### Calculated minimum direct gap and ionisation energy for films that contain sulfur

The following table gives calculated minimum direct gap and ionisation energy for 14 films that contain sulfur. The calculations used PBEsol and were carried out with the unnamed code.

```
crystal            crystal structure                    film  minimum direct gap (eV)  ionisation energy (eV)
SrS3(100)                       Aea2                   6.7 Å                    1.050                    4.73
Sc2TeS2(010)                    Immm                  12.6 Å                    1.125                    5.30
Mg5Zn10Te9S6(100)                  –  11 Å, S at the surface                    1.339                    5.41
Ag2SnSeS2(100)                Cmc2_1                   6.1 Å                    1.421                    5.71
Zn3Hg2S5(11-20)                    –   8 Å, S at the surface                    1.502                    5.89
YS2(010)                        C2/m                   6.4 Å                    1.607                    4.67
ThSO(100)                     P4/nmm                   9.8 Å                    1.729                    4.76
Zn2Cd2HgS5(11-20)                R3m                   6.0 Å                    1.889                    6.02
Zn2CdHgS4(11-20)                P3m1                   3.9 Å                    2.395                    6.14
SiS2(110)                      I-42d                  13.6 Å                    2.438                    6.74
Mg2CdSeS2(100)                Cmc2_1                  12.3 Å                    2.516                    6.22
Mg2Zn2SeS3(11-20)               P3m1                   7.9 Å                    2.588                    6.01
MgZn4S5(100)                    Imm2                   5.7 Å                    2.598                    6.02
Al2S3(10-10)                    R-3c                   5.2 Å                    2.993                    6.66
```

- A higher ionisation energy goes, for most of the crystals, with a larger minimum direct gap.
- The tendency does not hold for Sc2TeS2(010) and YS2(010). Although the ionisation energy of Sc2TeS2(010) is higher (5.30 eV compared with 4.67 eV), its minimum direct gap, 1.125 eV, is smaller than that of YS2(010), 1.607 eV.
- Of the crystals listed, Al2S3(10-10) has the largest minimum direct gap (2.993 eV) and SrS3(100) the smallest (1.050 eV).